Volume per atom and density of crystals of two elements

For 14 crystals of two elements I computed the volume per atom and density with PBE. The calculations were carried out in the unnamed plane-wave code, and the table summarizes the results.

```json
[
  {"crystal": "HgOs", "structure": "rock salt", "volume per atom (Å³)": 19.9, "density (g/cm³)": 16.31},
  {"crystal": "AgAu2", "structure": "Immm", "volume per atom (Å³)": 18.0, "density (g/cm³)": 15.45},
  {"crystal": "Ag4W3", "structure": "Pm-3m", "volume per atom (Å³)": 21.4, "density (g/cm³)": 10.88},
  {"crystal": "Ru3B2", "structure": "P4/mmm", "volume per atom (Å³)": 13.3, "density (g/cm³)": 8.11},
  {"crystal": "BeCd", "structure": "CsCl type", "volume per atom (Å³)": 15.0, "density (g/cm³)": 6.74},
  {"crystal": "NiO", "structure": "I4/mmm", "volume per atom (Å³)": 9.6, "density (g/cm³)": 6.48},
  {"crystal": "SbBr", "structure": "P4/nmm", "volume per atom (Å³)": 27.5, "density (g/cm³)": 6.10},
  {"crystal": "SnSe2", "structure": "P6mm", "volume per atom (Å³)": 26.3, "density (g/cm³)": 5.83},
  {"crystal": "V3F", "structure": "Cu3Au type", "volume per atom (Å³)": 12.8, "density (g/cm³)": 5.56},
  {"crystal": "GaAs3", "structure": "P3m1", "volume per atom (Å³)": 22.9, "density (g/cm³)": 5.33},
  {"crystal": "BaTe", "structure": "R3m", "volume per atom (Å³)": 44.5, "density (g/cm³)": 4.95},
  {"crystal": "BiCl2", "structure": "rutile", "volume per atom (Å³)": 31.4, "density (g/cm³)": 4.93},
  {"crystal": "Rb2Ge", "structure": "R3m", "volume per atom (Å³)": 70.9, "density (g/cm³)": 1.90},
  {"crystal": "BaNa3", "structure": "Cu3Au type", "volume per atom (Å³)": 46.4, "density (g/cm³)": 1.85}
]
```

I find the highest density for HgOs (16.31 g/cm³) and the lowest density for BaNa3 (1.85 g/cm³). I observe a general tendency for the density to be lower in crystals whose volume per atom is larger, with some exceptions. An exception is HgOs: its volume per atom of 19.9 Å³ is larger than that of NiO (9.6 Å³), but its density is higher, 16.31 g/cm³ compared with 6.48 g/cm³. Although HgOs has the larger volume per atom, it is the denser of the two. The reason is that its atoms are heavier on average, with a mean atomic mass of 195.4 u against 37.3 u for NiO.